Listed below are 11 point defects in crystals that contain antimony with their outward shift of the neighbours and maximum shift of a host atom, as computed with PBEsol in VASP.

| crystal | crystal structure | defect | mean outward shift of neighbours (Å) | max. shift of a host atom (Å) |
|---|---|---|---|---|
| Ag3SbS3 | R3c | Sb vacancy, cell of 27 atoms | −0.22 | 0.63 |
| Al2Ga3Sb5 | R3m | Ga vacancy (site 2 of 3), cell of 29 atoms | −0.35 | 0.36 |
| Bi2Sb2Te5Se | – | Te-on-Sb antisite (next to 6 Te), sheet, cell of 20 atoms | 0.08 | 0.35 |
| Al2BiSb | Pm | Sb-on-Al antisite (site 6 of 6), cell of 24 atoms | 0.24 | 0.33 |
| B2SbAs | R3m | B vacancy (next to 3 As and 1 Sb), cell of 27 atoms | −0.03 | 0.25 |
| Al3In2Sb3As2 | Cm | Al-on-In antisite (next to 1 As and 3 Sb), cell of 30 atoms | −0.13 | 0.13 |
| In3SbAs2 | P3m1 | Sb-on-In antisite (next to 4 As), cell of 24 atoms | 0.07 | 0.11 |
| BiSb3Te2Se4 | – | Se vacancy (site 2 of 4), sheet, cell of 19 atoms | −0.04 | 0.11 |
| SnBiSbS4 | – | S vacancy (next to 3 Bi), sheet, cell of 27 atoms | −0.06 | 0.11 |
| IrSb3 | Im-3 | Ir vacancy, cell of 31 atoms | −0.09 | 0.10 |
| Ga6SbAs3P2 | P3m1 | As-on-P antisite (site 1 of 2), cell of 36 atoms | 0.07 | 0.07 |

The Sb-on-Al antisite in Al2BiSb has the largest outward shift of the neighbours in the table, 0.24 Å. The smallest value, −0.35 Å, belongs to the Ga vacancy in Al2Ga3Sb5. In this table the outward shift of the neighbours and the maximum shift of a host atom show no clear relation. Among the crystals, the 4 that contain bismuth average 0.06 Å in outward shift of the neighbours, against −0.10 Å for the remainder.